**Calculated formation energy and mean nearest-neighbour distance of crystals that contain oxygen**

Calculations with PBE+D3(BJ) in VASP give the formation energy and mean nearest-neighbour distance of the 11 crystals that contain oxygen listed here. Mean atomic masses are given for reference. They follow from the chemical formulas and are not results of the calculations.

| crystal | structure | formation energy (eV/atom) | mean atomic mass (u) | mean nearest-neighbour distance (Å) |
|---|---|---|---|---|
| ZnPO3 | R3 | −1.53 | 28.9 | 1.6532 |
| GeO2 | P6_222 | −1.49 | 34.9 | 1.7458 |
| NaHg3O2 | Pmma | −0.31 | 109.5 | 2.2114 |
| Sc4CCl4O | P2/m | −2.11 | 35.0 | 2.3827 |
| ZrGePb2O6 | Amm2 | −2.00 | 67.4 | 2.0123 |
| CuSO4 | F-43m | −0.91 | 26.6 | 1.5505 |
| CdCu2SnO4 | C2 | −0.68 | 52.8 | 2.0104 |
| GaAgSeO | Pmm2 | −0.35 | 68.1 | 2.2053 |
| ZnPb3O4 | P4mm | −1.11 | 93.9 | 2.2256 |
| ZrGe2SnO8 | Pmm2 | −1.93 | 40.3 | 1.9409 |
| Cu3AgO8 | Amm2 | 0.07 | 35.5 | 1.9140 |

The mean nearest-neighbour distance ranges from 1.5505 Å for CuSO4 to 2.3827 Å for Sc4CCl4O. The mean nearest-neighbour distance generally follows the mean atomic mass. A higher mean atomic mass usually comes with a larger mean nearest-neighbour distance, though not in every case. ZrGePb2O6 and Sc4CCl4O go against this tendency. The mean atomic mass of ZrGePb2O6 is higher (67.4 u against 35.0 u), while its mean nearest-neighbour distance is smaller: 2.0123 Å against 2.3827 Å. For GeO2 the mean atomic mass is 34.9 u and for Sc4CCl4O it is 35.0 u, almost the same. Their mean nearest-neighbour distance, at 1.7458 Å and 2.3827 Å, is clearly different.